The table lists the electron affinity and minimum direct gap of 18 films with (11-20) faces, which I calculated with optB88-vdW in CP2K. I used structures that had been relaxed beforehand with PBE.

| crystal | crystal structure | film | electron affinity (eV) | minimum direct gap (eV) |
|---|---|---|---|---|
| AlGaIn2N4(11-20) | P3m1 | 8.4 Å | 4.86 | 0.732 |
| Al4GaSbAs4(11-20) | R3m | 6.2 Å | 4.85 | 0.302 |
| B2PN(11-20) | R3m | 7.3 Å | 4.84 | 1.051 |
| Cu3AuSO(11-20) | R3m | 13.1 Å | 4.48 | 0.951 |
| Ge4SnC(11-20) | P3m1 | 3.9 Å | 4.39 | 0.561 |
| Cd2TeSe(11-20) | P3m1 | 9.1 Å | 4.29 | 1.445 |
| Ge2SnTeSe2(11-20) | P3m1 | 8.3 Å | 4.25 | 0.966 |
| HfAlN2F(11-20) | P-6m2 | 10.0 Å | 4.11 | 0.436 |
| Al3As2P(11-20) | P3m1 | 4.0 Å | 3.89 | 2.281 |
| Al3Ga2SbAs4(11-20) | R3m | 4.1 Å | 3.83 | 1.819 |
| AlGaB2N4(11-20) | P3m1 | 4.3 Å | 3.76 | 1.505 |
| TiSiC2(11-20) | P6_3mc | 8.0 Å | 3.68 | 0.960 |
| AlGa4As5(11-20) | R3m | 4.1 Å | 3.65 | 1.846 |
| Pb2SeS(11-20) | R-3m | 8.6 Å | 3.53 | 1.359 |
| Ga2PN(11-20) | P3m1 | 3.6 Å | 3.40 | 2.261 |
| Sc3InN4(11-20) | R-3m | 6.5 Å | 3.36 | 1.078 |
| SiGe3(11-20) | P3m1 | 6.0 Å, H-capped | 3.31 | 2.272 |
| NaYS2(11-20) | R-3m | 8.0 Å | 2.82 | 2.466 |

Broadly, the minimum direct gap falls as the electron affinity rises across the table, though not in every case. An exception to this tendency: Al3As2P(11-20) has an electron affinity of 3.89 eV, above the 3.36 eV of Sc3InN4(11-20), but its minimum direct gap (2.281 eV) is larger than that of Sc3InN4(11-20) (1.078 eV). AlGaIn2N4(11-20) has the largest electron affinity in the table (4.86 eV), and NaYS2(11-20) has the smallest electron affinity (2.82 eV).